### Log entry: band gaps of crystals that contain magnesium

This entry collects band gaps of 12 crystals that contain magnesium. We calculated everything with PBE, using FLEUR MaX-R8.1. All geometries had been relaxed with PBEsol before this step. The mean atomic mass is not a calculated result. It follows directly from the formula. Calculated band gaps with PBE are, as a rule, smaller than what is measured.

| crystal | structure | band gap (eV) | mean atomic mass (u) |
|---|---|---|---|
| MgZn2CdSe4 | Cm | 1.3 | 72.9 |
| MgInAgSn | F-43m | 0.0 | 91.4 |
| MgHgBi | half-Heusler | 0.0 | 144.6 |
| MgIn2Si2 | P4mm | 0.0 | 62.0 |
| MgZn2Cd3O6 | C2 | 0.4 | 49.0 |
| LaMg2Ge2 | P-3m1 | 0.0 | 66.6 |
| MgSc2O4 | spinel | 3.9 | 25.5 |
| MgZnSn2O6 | R3 | 2.1 | 42.3 |
| MgHg2Te3 | I-4m2 | 0.2 | 134.7 |
| MgZnHg2S4 | Pmm2 | 0.7 | 77.4 |
| BaMgHfTiO6 | F-43m | 1.6 | 48.4 |
| MgS2 | C2/m | 1.0 | 29.5 |

In most cases the crystal with the larger band gap has the lower mean atomic mass. Not every pair follows it. For MgZn2CdSe4 the band gap is 1.3 eV and for MgZn2Cd3O6 it is 0.4 eV, but the mean atomic mass of MgZn2CdSe4 (72.9 u) is higher than that of MgZn2Cd3O6 (49.0 u). The 4 crystals that contain oxygen have a mean band gap of 2.0 eV. For the others the mean is 0.4 eV.